We calculated the lattice parameter b, lattice parameter a and density of 7 crystals of space group Cmm2 that contain nitrogen with PBEsol, using SIESTA. The values are collected below. Only the mean atomic mass is not a calculated value. It is derived from the formula.

```
crystal,b (Å),mean atomic mass (u),a (Å),density (g/cm³)
AlIn3Sb2N2,8.58,80.4,6.7386,6.0
Ca3CdI2N2,7.95,64.3,7.8440,3.9
AlGa3Sb2N2,8.12,63.5,6.4018,5.6
Ca2MgCdI2N2,7.96,62.3,7.6338,4.0
AlIn3P2N2,7.64,57.7,7.4220,5.1
AlGa3As2N2,7.23,51.8,7.1531,5.2
AlGa3P2N2,7.08,40.8,7.0439,4.4
```

The lattice parameter a is largest for Ca3CdI2N2 and smallest for AlGa3Sb2N2, with values of 7.8440 Å and 6.4018 Å. Sorting by lattice parameter a roughly reverses the order by density: a larger lattice parameter a mostly goes with a lower density. The tendency does not hold for AlIn3Sb2N2 and AlGa3Sb2N2. With a lattice parameter a of 6.7386 Å against 6.4018 Å, AlIn3Sb2N2 still has a density of 6.0 g/cm³, which is higher than the 5.6 g/cm³ of AlGa3Sb2N2.